**Crystals that contain oxygen: minimum direct gaps**

Listed below are the minimum direct gaps of 15 crystals that contain oxygen, as calculated with MVS in VASP. The geometries come from an earlier relaxation with r2SCAN. No calculation is needed for the mean atomic mass, which follows from the formula alone.

\begin{tabular}{lrr}
\hline
crystal & mean atomic mass (u) & minimum direct gap (eV) \\
\hline
Ag3PO4 (R3c) & 52.32 & 1.215 \\
MgO (rock salt) & 20.15 & 5.980 \\
AlBiO3 (R3c) & 56.79 & 3.501 \\
Cd2SnO4 (Imma) & 58.22 & 1.188 \\
Al2O3 (Cmcm) & 20.39 & 5.886 \\
Mg2SnO4 (Imma) & 33.05 & 3.855 \\
AlGaO3 (R3c) & 28.94 & 5.322 \\
LiO (P6\_3/mmc) & 11.47 & 2.823 \\
ZrSnO4 (Cmmm) & 45.66 & 3.038 \\
GeSn3O8 (C2/m) & 46.40 & 2.147 \\
MgGeO3 (Cmcm) & 28.99 & 4.162 \\
Bi4TeSO4 (Cmmm) & 105.96 & 1.820 \\
Ca4Bi2O (I4/mmm) & 84.90 & 1.893 \\
HfSnO4 (Cmmm) & 60.20 & 3.360 \\
GaCuO2 (R-3m) & 41.32 & 2.223 \\
\hline
\end{tabular}

Of all entries, MgO has the largest minimum direct gap (5.980 eV) and Cd2SnO4 the smallest (1.188 eV). On the whole, mean atomic mass and minimum direct gap move in opposite directions: where the mean atomic mass is higher, the minimum direct gap tends to be smaller. Not every pair follows this. AlBiO3 has a higher mean atomic mass than GaCuO2, 56.79 u against 41.32 u, yet its minimum direct gap is larger: 3.501 eV against 2.223 eV. A mean minimum direct gap of 4.903 eV is found for the 3 crystals that contain aluminium, and one of 2.809 eV for all others.